Here you will find calculated values of the mean nearest-neighbour distance and density of states near the Fermi level for 7 crystals that contain caesium. The calculations were done with PBE in CP2K.

```
crystal	mean nearest-neighbour distance (Å)	DOS within 0.2 eV of the Fermi level (states/eV per atom)
Cs2AlAuI6 (P4/mmm)	3.1082	0.107
Cs2AlAgI6 (P4/mmm)	3.1063	0.130
Cs2LiGaI6 (P4/mmm)	3.1261	0.283
CsCuCl3 (cubic perovskite)	2.7127	0.365
CsCu4Se3 (P4/mmm)	2.6268	0.482
Cs2AuPtO6 (Fm-3m)	2.2221	1.277
Cs2WCl6 (Fm-3m)	2.6943	1.480
```

The density of states near the Fermi level and the mean nearest-neighbour distance tend to run in opposite directions here: a higher density of states near the Fermi level usually comes with a smaller mean nearest-neighbour distance. Compare Cs2LiGaI6 with Cs2AlAuI6. Although Cs2LiGaI6 has the higher density of states near the Fermi level (0.283 states/eV per atom, against 0.107 states/eV per atom for Cs2AlAuI6), its mean nearest-neighbour distance of 3.1261 Å is larger than the 3.1082 Å of Cs2AlAuI6. Of all crystals in the table, Cs2WCl6 has the highest density of states near the Fermi level (1.480 states/eV per atom) and Cs2AlAuI6 the lowest (0.107 states/eV per atom).